The table lists the gap between filled and empty levels and distance to the site's neighbours of 7 point defects in crystals that contain lithium, calculated with r2SCAN+rVV10 in the unnamed plane-wave code.

```
crystal     crystal structure                      defect  gap between filled and empty levels (eV)  mean distance to neighbours (Å)
Na2LiCuSe2              P-6m2                    5.56% Cl                                       0.0                            2.382
SrLiTiH6                F-43m  Zn-doped, cell of 36 atoms                                       0.0                            1.838
LiGaTe2                   R3m                      25% Hg                                       0.0                            2.849
Li2TiF6              P4_2/mnm  Bi-doped, cell of 36 atoms                                       0.3                            2.119
LiTaO3                    R3c  Zn-doped, cell of 40 atoms                                       0.5                            2.056
LiLa2FeO6                 R-3  Sc-doped, cell of 40 atoms                                       1.3                            2.466
LiAuF6                    R-3  Ag-doped, cell of 32 atoms                                       1.5                            1.894
```

We see no clear link between the gap between filled and empty levels and the distance to the site's neighbours among these crystals.